Listed below are 9 crystals of space group Fm-3m. Their Young's modulus, effective electron mass, band gap and transverse speed of sound were calculated in GPAW with PBE.

| crystal | Young's modulus (GPa) | electron mass (mₑ) | band gap (eV) | transverse speed of sound (km/s) |
|---|---|---|---|---|
| SrTi2PbO6 | 249.38 | 0.633 | 1.919 | 3.9 |
| Ba2TiSnO6 | 237.00 | 0.468 | 2.697 | 3.9 |
| Rb2NaYF6 | 47.68 | 0.517 | 6.522 | 2.3 |
| Cs2SrPbF6 | 45.17 | 0.978 | 4.840 | 1.9 |
| K2NaYF6 | 45.13 | 0.568 | 6.321 | 2.5 |
| Cs2NaYF6 | 41.24 | 0.466 | 6.919 | 2.0 |
| Cs2SiF6 | 17.35 | 0.516 | 6.990 | 1.3 |
| Cs2AlAgBr6 | 16.55 | 0.215 | 1.181 | 1.2 |
| Cs2SnBr6 | 10.31 | 0.461 | 1.459 | 1.0 |

The highest Young's modulus belongs to SrTi2PbO6 at 249.38 GPa, the lowest Young's modulus to Cs2SnBr6 at 10.31 GPa. Where Young's modulus is higher, transverse speed of sound is mostly higher as well. For Rb2NaYF6 the Young's modulus is higher than for K2NaYF6 (47.68 GPa, 45.13 GPa), but the transverse speed of sound is lower (2.3 km/s, 2.5 km/s). K2NaYF6 45.13 GPa, Rb2NaYF6 47.68 GPa, Cs2NaYF6 41.24 GPa: only one element changes, down a group, and Young's modulus does not move one way only. Not all crystals listed here are necessarily possible to make. Some exist only on paper, and calculations like these do not settle the question.